Calculated longitudinal speed of sound, Poisson's ratio, mean nearest-neighbour distance and shear modulus for crystals that contain tin

For 15 crystals that contain tin, PET-OMat-S calculations in UPET yield the longitudinal speed of sound, Poisson's ratio, mean nearest-neighbour distance and shear modulus shown in the table.

| crystal | longitudinal speed of sound (km/s) | Poisson's ratio | mean nearest-neighbour distance (Å) | shear modulus (GPa) |
|---|---|---|---|---|
| Si6SnC7 (I-4m2) | 10.1 | 0.174 | 1.921 | 159.39 |
| Fe3SnC (Pm-3m) | 6.4 | 0.262 | 2.070 | 116.40 |
| WSn3O8 (Immm) | 6.3 | 0.311 | 2.081 | 79.64 |
| ZrMn2SnO6 (R3) | 6.8 | 0.306 | 2.082 | 70.77 |
| SiGe2SnS8 (C2) | 3.4 | 0.191 | 2.215 | 13.42 |
| Si3Sn (R3m) | 5.9 | 0.246 | 2.427 | 40.79 |
| TiSnS4 (P-4m2) | 4.5 | 0.241 | 2.461 | 25.30 |
| GeSn6C (Cm) | 3.4 | 0.316 | 2.478 | 17.48 |
| Co3Ag3Sn2 (Pmm2) | 3.5 | 0.375 | 2.665 | 23.38 |
| In4NiAuSn4 (C2) | 3.0 | 0.349 | 2.739 | 17.03 |
| Pt2Sn3 (P6_3/mmc) | 3.5 | 0.381 | 2.763 | 26.55 |
| GaCuAg5Sn (Amm2) | 3.2 | 0.412 | 2.878 | 14.10 |
| InPd2Sn (P4/mmm) | 3.5 | 0.415 | 2.889 | 18.10 |
| K2SnI6 (P2_1/c) | 1.5 | 0.360 | 3.074 | 1.87 |
| SnBi (rock salt) | 2.8 | 0.362 | 3.177 | 14.83 |

In general, where the longitudinal speed of sound is higher, the mean nearest-neighbour distance is smaller. InPd2Sn and In4NiAuSn4 go the other way. InPd2Sn has the higher longitudinal speed of sound, 3.5 km/s against 3.0 km/s, and still its mean nearest-neighbour distance is larger, 2.889 Å against 2.739 Å. SnBi tops the table in mean nearest-neighbour distance with 3.177 Å. Si6SnC7 sits at the bottom with 1.921 Å.